Minimum optical phonon frequency and mean nearest-neighbour distance of crystals that contain yttrium

MACE 0.3.16 calculations at the MACE-MPA-0 level gave the minimum optical phonon frequency and mean nearest-neighbour distance of the 11 crystals that contain yttrium listed here.

\begin{tabular}{lrrr}
\hline
crystal & structure & min. optical phonon at Γ (cm⁻¹) & mean nearest-neighbour distance (Å) \\
\hline
LaYCuO4 & Aem2 & -134.18 & 2.103 \\
LaLu2YO6 & P4/mmm & -224.73 & 2.270 \\
LuYSc2O6 & P4/mmm & -225.89 & 2.162 \\
La2YTi3O9 & P-3m1 & -182.81 & 2.113 \\
YSc2Al3N6 & Cm & 114.84 & 2.015 \\
GdYO2 & R3m & 77.51 & 2.272 \\
YAlN2 & P-6m2 & -382.82 & 2.157 \\
YAl2N3 & Cmcm & -327.98 & 2.001 \\
YSc6InN8 & Pmm2 & 90.13 & 2.254 \\
YTlGe & Cmcm & 31.39 & 3.026 \\
YAlBi2O6 & P4/mmm & -279.30 & 2.114 \\
\hline
\end{tabular}

The mean nearest-neighbour distance is largest for YTlGe (3.026 Å) and smallest for YAl2N3 (2.001 Å). No clear trend links mean nearest-neighbour distance and minimum optical phonon frequency across these crystals.

Where the table shows a negative phonon frequency, the mode is imaginary and the structure is not stable in this form.